# Crystals of space group R3m: calculated mean nearest-neighbour distance, formation energy and minimum direct gap

The table below lists the calculated mean nearest-neighbour distance, formation energy and minimum direct gap of 16 crystals of space group R3m. All values were obtained with optB88-vdW in SIESTA.

```
crystal    mean nearest-neighbour distance (Å)  formation energy (eV/atom)  minimum direct gap (eV)
ScBiTeSe2                               2.8560                      -1.048                    1.167
LiLuH2F2                                2.1804                      -2.147                    3.857
Zn2SeS                                  2.3995                      -0.830                    1.373
LiInNCl                                 2.3259                      -0.923                    0.985
GaInS2                                  2.4884                      -0.704                    0.673
LiLaH2F2                                2.0916                      -2.254                    2.736
GeSiC2                                  1.9306                       0.080                    2.895
LiAlO2                                  1.9030                      -3.001                    5.358
LiScH2F2                                2.0733                      -2.135                    3.127
Zn4TeSe3                                2.4917                      -0.608                    0.439
ZnCdSeS                                 2.4903                      -0.724                    0.569
Al7Sb3P4                                2.4765                      -0.464                    0.454
Zn4Se3S                                 2.4205                      -0.795                    1.308
SiSnC2                                  1.9794                       0.402                    2.245
GaBAsP                                  2.1283                      -0.137                    1.088
LiYH2F2                                 2.2247                      -2.197                    3.523
```

Among these crystals, LiAlO2 has the largest minimum direct gap at 5.358 eV, while Zn4TeSe3 has the smallest at 0.439 eV. As a rule, though not without exceptions, a larger mean nearest-neighbour distance goes along with a smaller minimum direct gap in this set.

The trend does not hold for ScBiTeSe2 and Al7Sb3P4. Although the mean nearest-neighbour distance of ScBiTeSe2, 2.8560 Å, is larger than that of Al7Sb3P4, 2.4765 Å, its minimum direct gap is larger, at 1.167 eV against 0.454 eV. The same kind of exception also appears for LiLuH2F2 and SiSnC2, where the larger mean nearest-neighbour distance belongs to LiLuH2F2 (2.1804 Å against 1.9794 Å) and yet the minimum direct gap of LiLuH2F2 is larger, at 3.857 eV compared with 2.245 eV for SiSnC2. For the 6 crystals that contain lithium, the mean minimum direct gap comes to 3.264 eV, against 1.221 eV for all others. The series LiScH2F2 3.127 eV, LiYH2F2 3.523 eV, LiLaH2F2 2.736 eV, in which a single element moves down its group, shows no monotonic change in the minimum direct gap.